# Volume per atom and density of states near the Fermi level across crystals of two elements

The table below lists volume per atom and density of states near the Fermi level for 13 crystals of two elements. These are calculated values, obtained with r2SCAN using VASP. Unlike the other columns, the mean atomic mass does not depend on the calculations. It is given by the formula.

| crystal | mean atomic mass (u) | volume per atom (Å³) | DOS within 0.2 eV of the Fermi level (states/eV per atom) |
|---|---|---|---|
| Re3C (Cmcm) | 143 | 12.306 | 0.25 |
| Cr3Pt (Pm-3n) | 88 | 12.408 | 1.46 |
| HfFe2 (cubic Laves) | 97 | 14.380 | 0.48 |
| Ga3Rh (Cu3Au type) | 78 | 14.718 | 0.56 |
| Al2Cu (I4_1/amd) | 39 | 14.779 | 0.31 |
| Al9Ni (P-6m2) | 30 | 15.180 | 0.36 |
| TaPd3 (Cu3Au type) | 125 | 15.347 | 1.58 |
| ZrC (wurtzite) | 52 | 15.439 | 0.07 |
| ScP2 (P6/mmm) | 36 | 16.660 | 0.43 |
| LuAl2 (cubic Laves) | 76 | 19.067 | 0.56 |
| GaSi (zinc blende) | 49 | 21.923 | 0.56 |
| Ga5Pb3 (C222) | 121 | 24.000 | 0.42 |
| YSb (NiAs type) | 105 | 30.825 | 0.14 |

In this table there is no clear relation between the density of states near the Fermi level and the volume per atom.